For 7 crystals of space group P312 I calculated longitudinal speed of sound, elastic constant C44 and lattice parameter c with PBE. The runs were done in VASP, and the results are in the table.

| crystal | longitudinal speed of sound (km/s) | C44 (GPa) | c (Å) |
|---|---|---|---|
| KAuSeO6 | 4.245 | 13.51 | 6.11 |
| TaPbAsO6 | 4.675 | 34.87 | 5.43 |
| NbPbAsO6 | 4.960 | 34.41 | 5.42 |
| CdMoSnO6 | 5.040 | 22.01 | 4.85 |
| Ta6CN2 | 5.625 | 163.17 | 4.95 |
| SrNbAsO6 | 5.781 | 35.94 | 5.40 |
| CaNbAsO6 | 6.218 | 37.91 | 5.07 |

Sorting by longitudinal speed of sound roughly sorts by elastic constant C44 as well, with a higher longitudinal speed of sound usually meaning a higher elastic constant C44. The tendency breaks for CdMoSnO6 and TaPbAsO6. Although the longitudinal speed of sound of CdMoSnO6 (5.040 km/s) is higher than that of TaPbAsO6 (4.675 km/s), the elastic constant C44 of CdMoSnO6 (22.01 GPa) is lower than that of TaPbAsO6 (34.87 GPa). The highest elastic constant C44 in the table belongs to Ta6CN2 (163.17 GPa), the lowest to KAuSeO6 (13.51 GPa).